### Mean nearest-neighbour distance and density for a set of crystals of space group Pm-3m

The table below holds the mean nearest-neighbour distance and density for 6 crystals of space group Pm-3m. All values are computed with EAM in LAMMPS.

<table>
<tr><th>crystal</th><th>mean nearest-neighbour distance (Å)</th><th>density (g/cm³)</th></tr>
<tr><td>CoW15</td><td>2.7191</td><td>18.6</td></tr>
<tr><td>CoMo15</td><td>2.7062</td><td>10.1</td></tr>
<tr><td>Fe14CoPd</td><td>2.4679</td><td>8.3</td></tr>
<tr><td>CoNi3Cu8</td><td>2.3943</td><td>7.3</td></tr>
<tr><td>Al8Co3Ni</td><td>2.4342</td><td>4.2</td></tr>
<tr><td>Al8CoNi3</td><td>2.4284</td><td>4.2</td></tr>
</table>

As a rule, the mean nearest-neighbour distance is larger where the density is higher, though not in every case. Compare CoNi3Cu8 with Al8Co3Ni. With 7.3 g/cm³ against 4.2 g/cm³, CoNi3Cu8 has a higher density, yet its mean nearest-neighbour distance of 2.3943 Å is smaller than the 2.4342 Å of Al8Co3Ni. I find the largest mean nearest-neighbour distance for CoW15 (2.7191 Å) and the smallest mean nearest-neighbour distance for CoNi3Cu8 (2.3943 Å).